Using UPET 0.3.1, the density and Young's modulus of 11 crystals of four elements were calculated with PET-OMat-S. The results are tabulated below.

\begin{tabular}{lrr}
\hline
crystal & density (g/cm³) & Young's modulus (GPa) \\
\hline
TiNbAl2Ru4 (P4/mmm) & 8.581 & 253.8 \\
MgPb2Te2Se (I4/mmm) & 6.730 & 52.0 \\
Cs3KAg2Sb2 (Pm) & 4.431 & 14.2 \\
TaNbPtRu5 (Pmm2) & 13.529 & 326.0 \\
AgAuPdSn (Pm) & 11.970 & 54.3 \\
Hf3Ti3Cr2N8 (Immm) & 8.972 & 325.4 \\
TiTa2NbN4 (Pmm2) & 10.821 & 516.8 \\
MgMnTeSe (Pmm2) & 4.019 & 33.8 \\
LaSmCrGa6 (F-43m) & 7.096 & 72.0 \\
KEuNi2As2 (P-3m1) & 5.702 & 56.1 \\
CrFeBP (Pmn2\_1) & 6.357 & 212.3 \\
\hline
\end{tabular}

In general, the density is higher where the Young's modulus is higher. Not all crystals follow this pattern. For TiNbAl2Ru4, the Young's modulus is 253.8 GPa and thus higher than the 54.3 GPa of AgAuPdSn, while the density of TiNbAl2Ru4 (8.581 g/cm³) is lower than that of AgAuPdSn (11.970 g/cm³). Among the listed crystals, 3 contain niobium. Their mean Young's modulus is 365.5 GPa, compared with 102.5 GPa for the rest. At the top of the range in Young's modulus stands TiTa2NbN4 with 516.8 GPa. At the bottom stands Cs3KAg2Sb2 with 14.2 GPa.

Calculations of this kind leave open whether all of these crystals can be made, and some of them exist only on paper.